**Crystals of space group P2_1/m that contain selenium: band gap and lattice parameter a**

Calculations with r2SCAN, carried out in VASP, yielded the band gap and lattice parameter a of the 10 crystals of space group P2_1/m that contain selenium shown in the table.

| crystal | band gap (eV) | a (Å) |
|---|---|---|
| Ta2Se3 | 0.000 | 6.623 |
| Th2P2SeS | 0.000 | 8.132 |
| In6Se7 | 0.177 | 9.530 |
| Sb2Se3 | 0.301 | 6.814 |
| CdPb3Te2Se2 | 0.776 | 7.698 |
| ZrHfSe4 | 0.940 | 7.346 |
| Ba2GeTe2Se2 | 1.184 | 7.516 |
| CsLuSeS | 2.203 | 9.443 |
| Ba2GeSe2S2 | 2.225 | 6.799 |
| Rb2Li2SeS | 3.170 | 7.401 |

In the present data, the band gap and the lattice parameter a are not related in any evident way. Among the crystals listed, In6Se7 has the largest lattice parameter a, at 9.530 Å, and Ta2Se3 the smallest, at 6.623 Å.